Computed effective hole mass, band gap and effective electron mass for crystals that contain zinc

All entries in the table come from GLLB-SC calculations in GPAW 26.7.0 and give the effective hole mass, band gap and effective electron mass of 10 crystals that contain zinc. The structures had been relaxed with r2SCAN before these calculations.

\begin{tabular}{lrrr}
\hline
crystal & hole mass (mₑ) & band gap (eV) & electron mass (mₑ) \\
\hline
ZnCd3Te4 (Pm) & 0.262 & 1.363 & 0.087 \\
MgZn3Cd4Te5Se3 (Pm) & 0.266 & 1.384 & 0.110 \\
Zn3HgSe2S2 (Cm) & 0.391 & 1.545 & 0.120 \\
Mg2ZnCdSe2S2 (C2/m) & 0.508 & 1.581 & 0.309 \\
Zn2GeSnN4 (Pc) & 0.374 & 1.854 & 0.143 \\
Mg3ZnCd4Te5Se3 (Pm) & 0.390 & 1.894 & 0.145 \\
MgZnCd2Te4 (Cm) & 0.289 & 2.000 & 0.122 \\
Zn3SeS2 (I-4m2) & 0.383 & 3.042 & 0.171 \\
MgZn2Se3 (Imm2) & 0.381 & 3.069 & 0.163 \\
Mg3Zn2CdSe3S3 (P31m) & 0.414 & 3.186 & 0.187 \\
\hline
\end{tabular}

A larger effective electron mass mostly goes with a larger band gap, though not in every case. Mg2ZnCdSe2S2 runs against this trend: its effective electron mass is larger than that of MgZnCd2Te4 (0.309 mₑ against 0.122 mₑ), yet its band gap is smaller (1.581 eV against 2.000 eV).